Using PBEsol in VASP, we computed the band gap and electronic permittivity of 7 crystals that contain oxygen. The table summarizes what came out.

```
crystal     structure  band gap (eV)  electronic relative permittivity
MgHgO2           R-3m           1.85                               5.4
AlTlO2          Fd-3m           2.17                               5.4
CaO2           I4/mmm           2.86                               3.5
V2InTlO6           R3           2.00                               3.7
HfZnGeSnO6         R3           1.89                               5.6
Na5Li3O4        P-43m           2.68                               3.1
LiBO2           I-42d           7.13                               3.0
```

The band gap spans a range from 1.85 eV for MgHgO2 up to 7.13 eV for LiBO2. The table shows an inverse tendency between electronic permittivity and band gap. A higher electronic permittivity mostly comes with a smaller band gap. AlTlO2 and V2InTlO6 go against this tendency. The electronic permittivity of AlTlO2 (5.4) is higher than that of V2InTlO6 (3.7), yet its band gap (2.17 eV) is larger than the band gap of V2InTlO6 (2.00 eV).